Here are 19 point defects in crystals that contain oxygen with their defect formation energy, outward shift of the neighbours and maximum shift of a host atom, all calculated with SevenNet-l3i5 in SevenNet 0.13.0.

```
crystal,crystal structure,defect,defect formation energy (eV),mean outward shift of neighbours (Å),max. shift of a host atom (Å)
ZrHfO4,Pc,"Hf-on-Zr antisite, cell of 24 atoms",-0.6,-0.021,0.03
Mg2ZnO3,I4/mmm,"Mg-on-Zn antisite, +0.75% biaxial strain in the (001) plane, cell of 30 atoms",-2.8,-0.029,0.03
Zr3HfO8,Pmm2,"Hf-on-Zr antisite (site 1 of 2), cell of 24 atoms",-0.6,-0.033,0.03
BaSnO3,cubic perovskite,"O vacancy, cell of 39 atoms",3.7,0.029,0.08
ZrTi2O,Cmmm,"Zr vacancy (4-fold site), cell of 31 atoms",1.4,0.059,0.08
MgZnO2,C2/m,"Zn vacancy (site 1 of 2), cell of 23 atoms",4.0,0.101,0.11
K2TaNbO6,Fm-3m,"O vacancy, cell of 29 atoms",5.3,0.085,0.12
NaLiNb2O6,R3,"Na-on-Li antisite, cell of 40 atoms",0.3,0.077,0.13
GeSnO4,Pnc2,"Sn-on-Ge antisite, cell of 24 atoms",-0.1,0.114,0.14
Zr2HfTiO8,P-42m,"Ti-on-Zr antisite, cell of 24 atoms",1.6,-0.028,0.18
SiGeO4,Cmmm,"O vacancy (next to 2 Ge and 1 Si), cell of 23 atoms",4.2,-0.070,0.18
Mg2Zn3CdO6,Cm,"Cd-on-Mg antisite (site 1 of 2), cell of 24 atoms",3.5,0.172,0.20
Mg2Zn3O5,R3m,"O vacancy (site 2 of 5), cell of 29 atoms",4.0,-0.219,0.23
OsO2,rutile,"Os vacancy, cell of 23 atoms",-1.9,0.234,0.27
AlGaO3,R32,"Ga vacancy, cell of 39 atoms",8.4,0.140,0.31
LuYAl2O6,Imm2,"Al vacancy, cell of 39 atoms",11.5,0.116,0.32
TaNbO5,Amm2,"O vacancy (next to 2 Ta), +1% biaxial strain in the (001) plane, cell of 27 atoms",4.7,0.084,0.33
HfSiO4,Cmmm,"O vacancy (next to 1 Hf and 2 Si), cell of 23 atoms",5.1,0.322,0.41
ScAl2GaO6,R3,"O vacancy (site 2 of 2), cell of 39 atoms",6.0,-0.007,0.53
```

I see a tendency for the defect formation energy to be higher in crystals whose maximum shift of a host atom is larger. Against this tendency, the Os vacancy in OsO2 has a larger maximum shift of a host atom than the O vacancy in BaSnO3 (0.27 Å against 0.08 Å) and yet a lower defect formation energy (-1.9 eV against 3.7 eV). Of the crystals in the table, 3 contain aluminium. Their mean maximum shift of a host atom is 0.39 Å, against 0.16 Å for the others. The defects are neutral, and their energies refer to atoms exchanged with the pure elements.